Calculated bulk modulus, elastic constant C13, elastic constant C11 and c-axis product of resistivity and mean free path for crystals that contain selenium

We calculated bulk modulus, elastic constant C13, elastic constant C11 and c-axis product of resistivity and mean free path for 8 crystals that contain selenium with PBE+D3(BJ) in VASP 6.6.1, and the results are collected in the table below.

| crystal | bulk modulus (GPa) | C13 (GPa) | C11 (GPa) | c-axis product of resistivity and mean free path (×10⁻¹⁶ Ω m²) |
|---|---|---|---|---|
| TaWSe2S2 (P-6m2) | 58.6 | 9.8 | 194 | 349.7 |
| Hf2TeSeS2 (P3m1) | 35.0 | 10.0 | 109 | 348.5 |
| ZrTeSe (P3m1) | 32.5 | 12.8 | 83 | 187.8 |
| Sn2TeSeS2 (P3m1) | 34.5 | 19.2 | 83 | 121.9 |
| TiPtSe3S (P3m1) | 50.0 | 24.8 | 135 | 103.2 |
| PtSe2 (CdI2 type) | 70.3 | 42.9 | 192 | 31.6 |
| TaSe2 (CdI2 type) | 48.6 | 17.1 | 149 | 28.2 |
| PtTeSe (P3m1) | 75.6 | 48.8 | 177 | 22.4 |

In most cases a higher elastic constant C13 goes along with a smaller c-axis product of resistivity and mean free path. TiPtSe3S goes against this: its elastic constant C13 is higher than that of TaSe2 (24.8 GPa against 17.1 GPa), yet its c-axis product of resistivity and mean free path is larger (103.2 ×10⁻¹⁶ Ω m² against 28.2 ×10⁻¹⁶ Ω m²). For c-axis product of resistivity and mean free path, the range runs from 22.4 ×10⁻¹⁶ Ω m² for PtTeSe up to 349.7 ×10⁻¹⁶ Ω m² for TaWSe2S2. For c-axis product of resistivity and mean free path, the mean is 230.8 ×10⁻¹⁶ Ω m² across the 4 crystals that contain sulfur and 67.5 ×10⁻¹⁶ Ω m² across the others.

Keep in mind that these calculations cannot show whether all of these crystals can be made. Some of them exist only on paper.